## Crystals that contain titanium and their volumes per atom

Here you find calculated volumes per atom for 15 crystals that contain titanium. The method is HSE06, and the program is the unnamed code. The column with mean atomic mass is not a result of the calculations. It follows directly from the formula.

| crystal | volume per atom (Å³) | mean atomic mass (u) |
|---|---|---|
| MgTiO3 (R3c) | 10.125 | 24.0 |
| TiSi2 (Fddd) | 13.872 | 34.7 |
| SrTiO3 (cubic perovskite) | 11.815 | 36.7 |
| TiS (NiAs type) | 14.410 | 40.0 |
| TiAl10W (P312) | 15.608 | 41.8 |
| Ti2TaC3 (Immm) | 10.340 | 52.1 |
| Ti3Pb2O8 (C2/m) | 14.187 | 52.8 |
| TiCu (P4/nmm) | 14.248 | 55.7 |
| TiNb2WC4 (P3m1) | 12.544 | 58.2 |
| Ti3Cu2Mo (P4/mmm) | 14.943 | 61.1 |
| Ti2CuRu (P4/mmm) | 14.315 | 65.1 |
| ZrTiCu (P4/nmm) | 17.465 | 67.5 |
| Ti5Ru3 (P4/mmm) | 14.802 | 67.8 |
| Ti4Ni3PtGe4 (P-43m) | 15.389 | 71.1 |
| TiNbPd14 (Cmmm) | 14.958 | 101.9 |

MgTiO3 has the smallest volume per atom of all entries. ZrTiCu has the largest volume per atom. Compare the mean atomic mass and volume per atom columns. Mostly, where the mean atomic mass is higher, the volume per atom is larger too. Compare Ti2CuRu (mean atomic mass 65.1 u, volume per atom 14.315 Å³) with TiAl10W (mean atomic mass 41.8 u, volume per atom 15.608 Å³). Ti2CuRu has the higher mean atomic mass, yet the smaller volume per atom. Likewise, TiNb2WC4 does not follow the trend when set against TiS. Its mean atomic mass is higher (58.2 u versus 40.0 u). But its volume per atom is smaller (12.544 Å³ versus 14.410 Å³). 3 crystals in the table contain oxygen. Their mean volume per atom is 12.042 Å³. For the others, the mean is 14.408 Å³. The mean atomic mass of Ti2TaC3 is 52.1 u. That of Ti3Pb2O8 is 52.8 u, almost the same. Still, their volume per atom values differ clearly: 10.340 Å³ and 14.187 Å³.